# Data on band gaps for crystals of four elements

The table lists the band gaps of 10 crystals of four elements, calculated with HSE06 in VASP 6.6.1. The crystal structures were relaxed beforehand with r2SCAN+D3(BJ). Mean atomic masses follow from the composition and are not outputs of the calculations. These results say nothing about the synthesis of the crystals, and several of them exist only as computed structures.

\begin{tabular}{lrr}
\hline
crystal & band gap (eV) & mean atomic mass (u) \\
\hline
ZnGa2SiO6 (P-6m2) & 0.31 & 33 \\
Sc2CdSnO6 (P-3m1) & 1.47 & 42 \\
Al4TeSeS2 (P3m1) & 1.21 & 47 \\
GeSnSeS3 (P3m1) & 0.58 & 61 \\
WMo3Se2S6 (Imm2) & 1.17 & 68 \\
Ga4TeSeS2 (P3m1) & 1.27 & 69 \\
TaMo3Se3S5 (P3m1) & 0.00 & 72 \\
GaInSeS (R3m) & 1.56 & 74 \\
In4TeSeS2 (P3m1) & 0.96 & 91 \\
ZrHf2Se4S2 (Cm) & 1.32 & 92 \\
\hline
\end{tabular}

The mean atomic mass varies without a discernible dependence on the band gap. The band gap shows no steady trend as one element descends its group: Al4TeSeS2 1.21 eV, Ga4TeSeS2 1.27 eV, In4TeSeS2 0.96 eV.